This table holds calculated mean nearest-neighbour distance, formation energy and band gap for 15 crystals with the cubic perovskite structure. The calculations used HSE06 as implemented in VASP 6.6.1. Unlike the other columns, the mean atomic mass follows directly from the formula.

```
crystal	mean nearest-neighbour distance (Å)	mean atomic mass (u)	formation energy (eV/atom)	band gap (eV)
SrSiO3	1.978	33	-2.857	4.758
YAlO3	1.990	33	-3.399	4.415
BaSiO3	2.043	43	-2.610	3.308
LaAlO3	2.045	43	-3.496	4.896
LuGaO3	2.046	59	-2.478	4.587
YGaO3	2.053	41	-2.612	4.285
NaNbO3	2.128	33	-2.623	2.997
BaTiO3	2.154	47	-3.271	3.256
GeSnO3	2.168	48	-0.959	3.032
BaSnO3	2.233	61	-2.304	2.617
NaCdF3	2.378	38	-2.362	4.503
KCdF3	2.397	42	-2.540	5.073
RbCdF3	2.413	51	-2.561	5.177
CsCdF3	2.446	60	-2.569	5.331
TlPbBr3	3.202	130	-0.949	2.248
```

Where the formation energy is higher, the mean nearest-neighbour distance is usually larger too. GeSnO3 has a higher formation energy than CsCdF3 (-0.959 eV/atom against -2.569 eV/atom). Its mean nearest-neighbour distance is nevertheless smaller: 2.168 Å against 2.446 Å. For GeSnO3 and TlPbBr3 the formation energy agrees closely (-0.959 eV/atom, -0.949 eV/atom), while the mean nearest-neighbour distance differs clearly (2.168 Å, 3.202 Å).